# Computed elastic constant C33 and electronic permittivity across crystals that contain bismuth

For 6 crystals that contain bismuth, elastic constant C33 and electronic permittivity were computed with VASP 6.6.1 at the PBEsol level and are collected below. Some of these crystals exist only on paper, and calculations of this type cannot tell whether all of them can be made.

| crystal | C33 (GPa) | electronic relative permittivity |
|---|---|---|
| NaBiS2 (R-3m) | 60.00 | 8.643 |
| ScAlBi2O6 (R-3) | 222.05 | 6.521 |
| Na2NbBiO6 (R3) | 181.51 | 6.408 |
| YBiO3 (P-3m1) | 166.13 | 6.122 |
| ScAl2BiO6 (R3) | 243.06 | 5.340 |
| Al3BiO6 (R3) | 313.55 | 4.814 |

- Where the elastic constant C33 is higher, the electronic permittivity is usually lower.
- For ScAlBi2O6 and YBiO3, the trend is reversed: 222.05 GPa against 166.13 GPa in elastic constant C33, but 6.521 against 6.122 in electronic permittivity, so the electronic permittivity of ScAlBi2O6 is higher.
- With 313.55 GPa, the elastic constant C33 of Al3BiO6 is the highest in the set. At the other end, NaBiS2 has 60.00 GPa.